# Films with (0001) faces and their band gap, electron affinity and ionisation energy

We use GPAW 26.7.0 with HSE06@PBE to calculate the band gap, electron affinity and ionisation energy of 14 films with (0001) faces. The table shows the results. We first relax all structures with PBEsol and then carry out the calculations on them.

```
crystal	crystal structure	film	band gap (eV)	electron affinity (eV)	ionisation energy (eV)
CO2(0001)	P3_221	6.1 Å	7.28	3.331	10.6
YOF(0001)	R-3m	6.3 Å	6.25	1.358	7.6
Si2SO3(0001)	–	7 Å, S at the surface	4.20	3.782	8.0
GaInO3(0001)	R-3	9.4 Å	3.48	4.183	7.7
SnO2(0001)	P3_221	10.4 Å	3.34	5.359	8.7
C(0001)	P6_3/mmc	8.3 Å, H-capped	3.25	0.683	3.9
Bi2O3(0001)	R-3c	9.2 Å	3.16	1.746	4.9
YGa3O6(0001)	–	9 Å, Y at the surface	2.79	0.959	3.7
In2S3(0001)	R-3c	5.9 Å	2.28	4.216	6.5
CaMg2Sb2(0001)	–	8 Å, Mg at the surface	2.26	2.059	4.3
Sr3AlN3(0001)	P6_3/m	13.3 Å	1.55	2.606	4.2
Si3H(0001)	–	10 Å, H-capped, H at the surface	1.49	3.457	4.9
Si3F(0001)	–	10 Å, H-capped, F at the surface	1.31	5.325	6.6
Rb3Sb(0001)	P6_3/mmc	16.7 Å	0.72	1.730	2.5
```

Crystals with a higher ionisation energy tend to have a larger electron affinity as well. Compared with Si3F(0001), CO2(0001) goes against the trend. It has a higher ionisation energy, 10.6 eV instead of 6.6 eV, and still its electron affinity of 3.331 eV is smaller than the 5.325 eV of Si3F(0001). With an ionisation energy of 7.6 eV for YOF(0001) and 7.7 eV for GaInO3(0001), the two crystals are almost equal in this respect, yet the electron affinity is 1.358 eV for YOF(0001) and 4.183 eV for GaInO3(0001).